**Table of distance to the site's neighbours and change in volume per atom for point defects in crystals that contain tungsten**

The following table contains the calculated distance to the site's neighbours and change in volume per atom for 12 point defects in crystals that contain tungsten. All values were obtained with PBE+D3(BJ) in GPAW.

<table>
<tr><th>crystal</th><th>crystal structure</th><th>defect</th><th>mean distance to neighbours (Å)</th><th>change in volume (%)</th></tr>
<tr><td>TaNbW2S8</td><td>Pmm2</td><td>6.25% Bi</td><td>2.99</td><td>1.6</td></tr>
<tr><td>WMo3Se2S6</td><td>P3m1</td><td>Bi-doped, cell of 36 atoms</td><td>2.90</td><td>2.1</td></tr>
<tr><td>W3MoSe6S2</td><td>P3m1</td><td>16.7% Sb</td><td>2.87</td><td>1.4</td></tr>
<tr><td>W4Te3Se5</td><td>P3m1</td><td>16.7% I</td><td>2.85</td><td>0.3</td></tr>
<tr><td>WMoTeS3</td><td>P-6m2</td><td>Sb-doped, cell of 36 atoms</td><td>2.73</td><td>0.9</td></tr>
<tr><td>NbWSe2S2</td><td>P-6m2</td><td>Br-doped, cell of 24 atoms</td><td>2.62</td><td>0.2</td></tr>
<tr><td>WMoS4</td><td>P-3m1</td><td>12.5% Cl</td><td>2.58</td><td>0.9</td></tr>
<tr><td>WMoSe2S2</td><td>P-6m2</td><td>Ga-doped, cell of 24 atoms</td><td>2.56</td><td>1.8</td></tr>
<tr><td>VWS4</td><td>P-6m2</td><td>As-doped, cell of 24 atoms</td><td>2.50</td><td>0.2</td></tr>
<tr><td>W2Se3S</td><td>P-3m1</td><td>16.7% P</td><td>2.43</td><td>-0.6</td></tr>
<tr><td>WMoSeS3</td><td>P3m1</td><td>4.17% P</td><td>2.42</td><td>-0.5</td></tr>
<tr><td>WMoSe3S</td><td>P3m1</td><td>P-doped, −2% biaxial strain in the (0001) plane, cell of 24 atoms</td><td>2.42</td><td>-1.8</td></tr>
</table>

On the whole, the change in volume per atom and the distance to the site's neighbours rose together: crystals whose change in volume per atom was larger mostly also had a larger distance to the site's neighbours. The trend was broken by Ga-doped WMoSe2S2 and W4Te3Se5 with 16.7% I: although the change in volume per atom was larger for Ga-doped WMoSe2S2 (1.8 %) than for W4Te3Se5 with 16.7% I (0.3 %), the distance to the site's neighbours of Ga-doped WMoSe2S2 was smaller, at 2.56 Å against 2.85 Å.